Calculated band gaps for crystals of space group I-4

Here you will find calculated values of the band gaps for 12 crystals of space group I-4. The calculations were done with PBE in VASP 6.6.1. The geometries were not relaxed with the method used for the values here, but with PBEsol. The mean atomic mass depends only on the formula and is listed for reference, not as a calculated result. Measured band gaps are usually larger than those calculated with PBE. Calculations of this kind do not show whether all of these crystals can be made, and some of them exist only on paper.

| crystal | band gap (eV) | mean atomic mass (u) |
|---|---|---|
| Zn4SiSnO8 | 1.83 | 38.3 |
| MgZnHg2Te4 | 0.54 | 125.2 |
| CsSb4F13 | 4.62 | 48.2 |
| Cu2ZnSnS4 | 0.21 | 54.9 |
| MgGa2GeN4 | 2.00 | 36.6 |
| Ga2CdTe4 | 1.17 | 108.9 |
| Au2GePbSe4 | 0.19 | 123.7 |
| ScInCu2S4 | 1.22 | 51.9 |
| CsP4F13 | 4.64 | 28.0 |
| Zr2HfSnSe8 | 0.42 | 92.6 |
| CsAs4F13 | 5.37 | 37.8 |
| MgAg2SiTe4 | 0.90 | 97.3 |

The band gap ranges from 0.19 eV for Au2GePbSe4 to 5.37 eV for CsAs4F13. As a general tendency, the mean atomic mass is lower where the band gap is larger. Ga2CdTe4 and Cu2ZnSnS4 go against this tendency. The band gap of Ga2CdTe4 (1.17 eV) is larger than that of Cu2ZnSnS4 (0.21 eV), yet its mean atomic mass (108.9 u) is higher than the mean atomic mass of Cu2ZnSnS4 (54.9 u). The band gap neither rises nor falls steadily along CsP4F13 4.64 eV, CsAs4F13 5.37 eV, CsSb4F13 4.62 eV, even though only one element changes down a group. The mean band gap is 4.88 eV for the 3 crystals that contain fluorine and 0.94 eV for all the others.